## Table of formation energy and lattice parameter a for crystals of space group P3m1 that contain nitrogen

The formation energy and lattice parameter a shown here for 8 crystals of space group P3m1 that contain nitrogen come from LAK calculations run in VASP 6.6.1.

```
crystal,formation energy (eV/atom),a (Å)
Al3SbPN,-0.3057,3.7789
Y3Al2BN6,-1.0411,3.4284
GaInN2,-0.3623,3.4024
YScInN3,-1.2858,3.3642
YScGaN3,-1.2923,3.2693
YScAlN3,-1.5947,3.2128
ScAlInN3,-1.0125,3.1434
HfTi4VN6,-1.6713,3.0532
```

Lattice parameter a ranges from 3.0532 Å for HfTi4VN6 to 3.7789 Å for Al3SbPN. Formation energy and lattice parameter a tend to rise together here: a larger lattice parameter a mostly comes with a higher formation energy.

Against the tendency, YScInN3 has a larger lattice parameter a than ScAlInN3 (3.3642 Å against 3.1434 Å) and still a formation energy that is lower, -1.2858 eV/atom against -1.0125 eV/atom. Down the group, with all else equal, the lattice parameter a rises step by step: YScAlN3 3.2128 Å, YScGaN3 3.2693 Å, YScInN3 3.3642 Å. For Y3Al2BN6, lattice parameter a is 3.4284 Å and formation energy is -1.0411 eV/atom. For GaInN2, lattice parameter a is nearly the same at 3.4024 Å, while formation energy is clearly different at -0.3623 eV/atom. As with all such calculations, the results say nothing about whether every crystal here can be made, and some are only on paper.